### Formation energy and volume per atom in crystals of space group P2/m

The table lists the calculated formation energy and volume per atom of 11 crystals of space group P2/m, obtained with SevenNet-0 in SevenNet. The column for mean atomic mass reflects the formula alone, not the calculations.

```
crystal	formation energy (eV/atom)	mean atomic mass (u)	volume per atom (Å³)
Co3Cu5	0.15	62	11.509
Sr5SbP2O12	-2.36	41	12.724
CoAuSb4	-0.17	124	23.788
CsRbBi2F8	-2.55	66	19.597
Fe2Ni4CuPt	0.01	76	11.826
FeCo3	0.01	58	10.577
In6Co2CuAu3	-0.03	122	20.747
Hf2GeSnO8	-2.59	56	11.921
ZrSi3O8	-2.69	25	9.205
Ni3Ag3Au2Sn4	-0.07	114	18.007
ZrNb3O8	-2.64	41	12.603
```

Of the crystals listed, CoAuSb4 has the largest volume per atom (23.788 Å³) and ZrSi3O8 the smallest volume per atom (9.205 Å³). The mean atomic mass broadly follows the volume per atom: crystals whose volume per atom is larger mostly have a higher mean atomic mass. The tendency does not hold for Sr5SbP2O12 and Co3Cu5: the volume per atom of Sr5SbP2O12 is larger (12.724 Å³ against 11.509 Å³), while its mean atomic mass is lower (41 u against 62 u). The mean volume per atom is 20.847 Å³ for the 3 crystals that contain gold and 12.495 Å³ for the remainder.